### Record of band gap and ionisation energy for films with (11-20) faces

The table below lists the band gap and ionisation energy of 6 films with (11-20) faces, all calculated with revTPSS in VASP 6.6.1. The calculations started from structures already relaxed with PBE.

| crystal | crystal structure | film | band gap (eV) | ionisation energy (eV) |
|---|---|---|---|---|
| ZnHg4Se5(11-20) | R3m | 4.4 Å | 1.415 | 5.55 |
| InAlSb2(11-20) | R3m | 4.5 Å | 1.298 | 5.04 |
| BaSrF4(11-20) | R-3m | 6.4 Å | 5.430 | 6.17 |
| Li4SeS(11-20) | R-3m | 10.4 Å | 3.378 | 5.34 |
| Al4SbAs2P(11-20) | R3m | 8.2 Å | 0.982 | 5.24 |
| B2SbAs(11-20) | R3m | 7.2 Å | 0.365 | 4.98 |

Crystals with a larger band gap mostly had a higher ionisation energy as well. Against this tendency, the ionisation energy of InAlSb2(11-20) (5.04 eV) was lower than that of Al4SbAs2P(11-20) (5.24 eV), even though InAlSb2(11-20) had the larger band gap (1.298 eV against 0.982 eV).